Distance to the site's neighbours and change in volume per atom in a set of point defects in crystals that contain silver

Listed below are 11 point defects in crystals that contain silver together with their distance to the site's neighbours and change in volume per atom, as obtained from calculations with r2SCAN+SOC in the unnamed code.

```
crystal        crystal structure                      defect  mean distance to neighbours (Å)  change in volume (%)
Cu3Ag3Sn2                     Pm                    16.7% Ni                             2.80                 -3.46
VAg3Te4                    P-43m                    12.5% Bi                             2.79                  0.04
CdAg2GeTe2Se2                 C2  Pb-doped, cell of 32 atoms                             3.01                  2.33
Ag2S3                       Fdd2  Cu-doped, cell of 30 atoms                             2.23                 -6.13
Li4Ag2PbBi                   R3m  Al-doped, cell of 32 atoms                             2.86                  1.16
Ag                           fcc  Ir-doped, cell of 27 atoms                             2.87                 -0.84
CuAg2PSe4                    I-4  Si-doped, cell of 40 atoms                             2.29                 -0.01
BeAg2SiS4                    I-4  Ge-doped, cell of 40 atoms                             2.23                  0.68
AlAgO2                      R-3m  Cd-doped, cell of 28 atoms                             2.21                  4.37
AgPtBi2                    P-3m1  Si-doped, cell of 36 atoms                             2.56                 -1.65
AgInTe2                    P-4m2  Si-doped, cell of 32 atoms                             2.61                 -0.93
```

Comparing the columns for change in volume per atom and distance to the site's neighbours reveals no consistent trend. Averaged over the 3 crystals that contain tellurium, the distance to the site's neighbours is 2.80 Å. The average for the other crystals is 2.51 Å. Of all crystals listed, Pb-doped CdAg2GeTe2Se2 shows the largest distance to the site's neighbours (3.01 Å). At the other end of the range stands Cd-doped AlAgO2, with 2.21 Å.